The degree of spin polarisation near the Fermi level, maximum atomic spin moment and density of states near the Fermi level tabulated here were calculated for 10 crystals of three elements. The calculations used TPSS and were run in VASP. Each structure had already been relaxed with PBE, and these calculations were performed on the resulting geometries. Mean atomic masses are included for reference. They are fixed by the composition and do not come from the calculations.

```
crystal           structure  mean atomic mass (u)  degree of spin polarisation (%)  max. spin moment of an atom (μB)  DOS within 0.2 eV of the Fermi level (states/eV per atom)
PrCuO2                 R-3m                 59.11                           100.00                             1.904                                                      1.114
ZnFe6Si                P2/m                 53.57                             2.92                             2.502                                                      0.604
ZnFe6Sn                P2/m                 64.89                            39.29                             2.634                                                      0.675
FeNi6Pt                Pmm2                 75.39                            72.55                             2.974                                                      1.276
NdRuO3     cubic perovskite                 58.66                            88.55                             3.069                                                      1.489
Co5Si3Ge2            P4/mmm                 52.42                            24.44                             0.760                                                      0.477
NdCoO3     cubic perovskite                 50.23                            87.03                             2.815                                                      1.812
Cr2AsP               Pmn2_1                 52.47                            36.14                             0.979                                                      0.870
Cr3Fe3Ge2             P-6m2                 58.60                             1.47                             1.967                                                      0.766
Co6WMo               P4/mmm                 79.17                            20.97                             0.394                                                      0.558
```

The highest degree of spin polarisation near the Fermi level in the table belongs to PrCuO2 (100.00 %). The lowest degree of spin polarisation near the Fermi level belongs to Cr3Fe3Ge2 (1.47 %). There is a general tendency for the density of states near the Fermi level to be higher where the degree of spin polarisation near the Fermi level is higher, although the pattern is not strict. Co5Si3Ge2 and Cr3Fe3Ge2 illustrate an exception: the degree of spin polarisation near the Fermi level of Co5Si3Ge2 (24.44 %) is higher than that of Cr3Fe3Ge2 (1.47 %), but the density of states near the Fermi level of Co5Si3Ge2 (0.477 states/eV per atom) is lower than that of Cr3Fe3Ge2 (0.766 states/eV per atom). Averaged over the 3 crystals that contain oxygen, the degree of spin polarisation near the Fermi level is 91.86 %. For the remaining crystals the average is 28.25 %.